### Band gaps of crystals that contain gallium

Table 1 lists the band gaps of 13 crystals that contain gallium, calculated at the PBE0 level with VASP. For the geometries, we relied on an earlier relaxation with PBE. From the formula alone, the mean atomic mass is fixed, so it is not a computed result.

| crystal | structure | mean atomic mass (u) | band gap (eV) |
|---|---|---|---|
| Ga2InSb3 | P3m1 | 103.26 | 0.37 |
| GaInSb2 | P3m1 | 107.02 | 0.62 |
| Al2Ga3Sb5 | I-4m2 | 87.19 | 1.34 |
| Al3Ga2Sb4As | Imm2 | 78.24 | 1.64 |
| Ga3As2P | I-4m2 | 65.00 | 2.03 |
| GaAgSeS | I2_12_12_1 | 72.16 | 2.29 |
| Ga2AsP | P-4m2 | 61.34 | 2.37 |
| Sc2GaInN4 | P3m1 | 41.31 | 3.02 |
| ScAlGaInS6 | R3 | 44.88 | 3.24 |
| ScGaN2 | P-4m2 | 35.67 | 3.71 |
| ScGaN2 | P3m1 | 35.67 | 4.02 |
| Al2GaBN4 | Pm | 23.82 | 5.61 |
| Al10GaBN12 | P1 | 21.60 | 5.77 |

The band gap ranges from 0.37 eV for Ga2InSb3 to 5.77 eV for Al10GaBN12. Crystals with a larger band gap tend to have a lower mean atomic mass.

One departure from this trend involves GaInSb2 and Ga2InSb3: although the band gap of GaInSb2 is larger (0.62 eV versus 0.37 eV), its mean atomic mass, 107.02 u, is higher than that of Ga2InSb3, 103.26 u. The 5 crystals that contain nitrogen have a mean band gap of 4.43 eV, compared with 1.74 eV for the rest.